# Maximum atomic spin moments for a set of crystals of three elements

The table lists the maximum atomic spin moments of 6 crystals of three elements, calculated with rSCAN in GPAW 26.7.0. The crystal structures had been relaxed beforehand with rev-vdW-DF2. The mean atomic mass in the table is taken from the chemical formula, not from the calculations.

```
crystal,mean atomic mass (u),max. spin moment of an atom (μB)
CrSBr (Pmmn),55,2.8
MnPSe3 (R-3),65,4.2
HfVSe4 (C2/m),91,1.4
V2Ge2Te5 (P-3m1),98,2.1
ReMoTe4 (P-6m2),132,0.9
ReWTe4 (P-6m2),147,0.9
```

For the 3 crystals that contain tellurium, the mean maximum atomic spin moment is 1.3 μB. For the remaining crystals it is 2.8 μB. The mean atomic mass is mostly lower where the maximum atomic spin moment is larger, though not in every case. The tendency does not hold for MnPSe3 and CrSBr. Although MnPSe3 has the larger maximum atomic spin moment, 4.2 μB compared with 2.8 μB, its mean atomic mass of 65 u is higher than the 55 u of CrSBr.